# Calculated net spin moment per atom, band gap on the k-point mesh and volume per atom of crystals of space group R-3m

Listed in the table are the net spin moment per atom, band gap on the k-point mesh and volume per atom of 8 crystals of space group R-3m, computed with PBE+U using the VASP code. Zero stands for any gap under 0.1 eV. The column with the mean atomic mass follows from the formula alone, not from the calculations.

\begin{tabular}{lrrrr}
\hline
crystal & net moment per atom (μB) & gap on the k-point mesh (eV) & mean atomic mass (u) & volume per atom (Å³) \\
\hline
Eu2Fe17B3 & 0.99 & 0.00 & 58 & 12.77 \\
Gd3Pt7B2 & 1.80 & 0.00 & 155 & 16.92 \\
Li5Cr4CoO10 & 0.60 & 2.17 & 23 & 9.01 \\
VAl3Ag4O8 & 0.12 & 0.13 & 43 & 11.16 \\
Rb2CrMo3O12 & 0.11 & 0.89 & 39 & 14.97 \\
Li2Mn3RhO8 & 0.71 & 0.00 & 29 & 10.62 \\
Li2Co3SbO8 & 0.00 & 2.14 & 31 & 10.01 \\
SrV3NiO8 & 0.39 & 1.41 & 33 & 14.21 \\
\hline
\end{tabular}

The net spin moment per atom runs against the band gap on the k-point mesh here. In most pairs of crystals, the one with the larger band gap on the k-point mesh has the smaller net spin moment per atom. Look at Li5Cr4CoO10 and Rb2CrMo3O12 to see that the rule is not strict: Li5Cr4CoO10 has a larger band gap on the k-point mesh (2.17 eV against 0.89 eV), but a larger net spin moment per atom (0.60 μB against 0.11 μB). Taking the mean band gap on the k-point mesh of the 3 crystals that contain lithium gives 1.44 eV, and the same mean for all the others gives 0.49 eV.